The table below lists the mean nearest-neighbour distance and surface energy of 9 films that contain magnesium. I calculate all values with PET-OMAD-S in UPET.

```json
[
  {"crystal": "SrMgSe2(110)", "crystal structure": "P4/mmm", "film": "11.8 Å", "mean nearest-neighbour distance (Å)": 2.7906, "surface energy (J/m²)": 0.23},
  {"crystal": "MgPtSb(110)", "crystal structure": "half-Heusler", "film": "4.5 Å", "mean nearest-neighbour distance (Å)": 2.5802, "surface energy (J/m²)": 0.93},
  {"crystal": "MgSiN2(100)", "crystal structure": "Pna2_1", "film": "7.9 Å", "mean nearest-neighbour distance (Å)": 1.7685, "surface energy (J/m²)": 1.94},
  {"crystal": "Mg2ZnO3(001)", "crystal structure": "C2/m", "film": "17.0 Å", "mean nearest-neighbour distance (Å)": 2.0610, "surface energy (J/m²)": 1.40},
  {"crystal": "MgCdSe2(11-20)", "crystal structure": "P3m1", "film": "8.5 Å", "mean nearest-neighbour distance (Å)": 2.5457, "surface energy (J/m²)": 0.37},
  {"crystal": "MgAgN(010)", "crystal structure": "Pnma", "film": "5.4 Å", "mean nearest-neighbour distance (Å)": 2.1565, "surface energy (J/m²)": 1.21},
  {"crystal": "MgZn2CdS4(11-20)", "crystal structure": "R3m", "film": "5.9 Å", "mean nearest-neighbour distance (Å)": 2.3128, "surface energy (J/m²)": 0.48},
  {"crystal": "Mg3Au(0001)", "crystal structure": "P6_3/mmc", "film": "8.6 Å", "mean nearest-neighbour distance (Å)": 2.7478, "surface energy (J/m²)": 0.87},
  {"crystal": "MgTiO3(11-20)", "crystal structure": "R-3", "film": "5.1 Å", "mean nearest-neighbour distance (Å)": 1.8803, "surface energy (J/m²)": 1.25}
]
```

As a rule, though not a strict one, a crystal with a larger mean nearest-neighbour distance has a lower surface energy. Against this tendency, MgPtSb(110) has a larger mean nearest-neighbour distance than MgZn2CdS4(11-20) (2.5802 Å against 2.3128 Å) and yet a higher surface energy (0.93 J/m² against 0.48 J/m²). I find the same kind of exception when I compare Mg3Au(0001) with MgCdSe2(11-20). With 2.7478 Å against 2.5457 Å, Mg3Au(0001) has the larger mean nearest-neighbour distance, and still its surface energy is higher: 0.87 J/m², where MgCdSe2(11-20) gives 0.37 J/m². SrMgSe2(110) has the lowest surface energy, 0.23 J/m², and MgSiN2(100) the highest, 1.94 J/m².